### Crystals of three elements and their c-axis Drude plasma energy and transverse speed of sound

Listed here are 16 crystals of three elements together with their c-axis Drude plasma energy and transverse speed of sound. The calculations used PBEsol as implemented in the unnamed code.

```
crystal           c-axis Drude plasma energy (eV)  transverse speed of sound (km/s)
MoSiGe (P4/nmm)                               2.6                               4.6
TaSi2C3 (P3m1)                                3.0                               3.9
Y3Mg2Sn (P-3m1)                               3.0                               2.5
TiAlCu (I4mm)                                 4.2                               3.5
TiAl2Ru3 (P-3m1)                              4.2                               3.7
In2Ni3Ag (P-6m2)                              4.7                               2.3
TaNbGe (P3m1)                                 4.8                               1.9
AlRh2Mo (P4/mmm)                              4.9                               3.8
Mo2SbAs (P-6m2)                               5.1                               3.2
Al4CuRh (I422)                                5.3                               2.7
TiAl2Ag (I-4m2)                               5.4                               3.1
Ta2MoN3 (P-62m)                               5.5                               3.4
Mo2AsN (P-6m2)                                6.3                               3.9
HfTa2C3 (I4/mmm)                              7.0                               4.0
ZrHfN2 (P-6m2)                                7.1                               3.9
NbIrRu2 (P4/mmm)                              7.5                               3.4
```

MoSiGe and TaNbGe mark the two ends of the range in transverse speed of sound, with 4.6 km/s and 1.9 km/s. Sorting the table by c-axis Drude plasma energy leaves the transverse speed of sound without any clear pattern.